Calculated values (r2SCAN, VASP 6.6.1) of the change in volume per atom, density of states near the Fermi level and distance to the site's neighbours are tabulated for 11 cobalt-doped crystals.

| crystal | crystal structure | defect | change in volume (%) | DOS within 0.4 eV of the Fermi level (states/eV per atom) | mean distance to neighbours (Å) |
|---|---|---|---|---|---|
| IrRu5 | R32 | Co-doped, cell of 24 atoms | −1.117 | 0.8 | 2.649 |
| MnB2 | P6/mmm | Co-doped, cell of 24 atoms | −0.113 | 0.2 | 2.293 |
| AuPt3 | Cu3Au type | Co-doped, cell of 32 atoms | −1.063 | 1.0 | 2.750 |
| Cr3Si | Pm-3n | Co-doped, cell of 32 atoms | −0.179 | 0.7 | 2.600 |
| Zr2Fe | I4/mcm | Co-doped, cell of 24 atoms | 0.018 | 1.0 | 2.738 |
| AlIr | CsCl type | Co-doped, cell of 32 atoms | −0.700 | 0.2 | 2.530 |
| Ti2VN3 | I4/mmm | Co-doped, cell of 30 atoms | −0.143 | 0.5 | 2.094 |
| YIr2 | cubic Laves | Co-doped, cell of 24 atoms | −1.135 | 0.7 | 2.592 |
| Si3Sn2C | P3m1 | Co-doped, cell of 24 atoms | −2.673 | 0.3 | 2.368 |
| TiCrN2 | P4/mmm | Co-doped, cell of 32 atoms | −0.092 | 0.3 | 2.154 |
| ScNi2 | cubic Laves | Co-doped, cell of 24 atoms | −0.163 | 0.8 | 2.414 |

Crystals with a higher density of states near the Fermi level mostly have a larger distance to the site's neighbours as well. An exception is Co-doped Ti2VN3: its density of states near the Fermi level is higher than that of Co-doped AlIr (0.5 states/eV per atom against 0.2 states/eV per atom), yet its distance to the site's neighbours is smaller (2.094 Å against 2.530 Å).